Here 13 films that contain gallium are set out with their surface energy and band gap. None of these figures is measured: each was computed with PBE in GPAW.

| crystal | crystal structure | film | surface energy (J/m²) | band gap (eV) |
|---|---|---|---|---|
| GaInAsN(11-20) | P3m1 | 3.7 Å | 0.04 | 1.5 |
| Ga2SbAs(11-20) | P3m1 | 8.4 Å | 0.37 | 1.1 |
| Al2Ga2InSb5(100) | Imm2 | 4.5 Å | 0.38 | 1.2 |
| Ga3Sb2As(010) | Imm2 | 19.3 Å | 0.45 | 0.2 |
| Ga5Sb4As(100) | Imm2 | 6.5 Å | 0.48 | 0.2 |
| GaAs(11-20) | wurtzite | 6.1 Å | 0.52 | 0.9 |
| AlGaInAs3(010) | Imm2 | 10.4 Å | 0.57 | 0.8 |
| GaIn2As2P(100) | Imm2 | 6.3 Å | 0.57 | 0.6 |
| GaAlAs2(100) | P-4m2 | 10.2 Å | 0.64 | 0.8 |
| Al2GaAs3(100) | I-4m2 | 8.1 Å | 0.65 | 1.1 |
| SrGa2H2(11-20) | P-3m1 | 6.7 Å | 0.91 | 0.0 |
| GaNi2As(100) | Pmn2_1 | 3.5 Å | 1.02 | 0.0 |
| GaCo2As(001) | P2_1 | 14.2 Å | 1.10 | 0.0 |

Of all the crystals listed, GaCo2As(001) has the highest surface energy (1.10 J/m²) and GaInAsN(11-20) the lowest (0.04 J/m²). As a general tendency, where the band gap is larger, the surface energy is lower. This does not hold for every pair. Although the band gap of Al2GaAs3(100) (1.1 eV) is larger than that of Ga3Sb2As(010) (0.2 eV), the surface energy of Al2GaAs3(100) is higher: 0.65 J/m² against 0.45 J/m².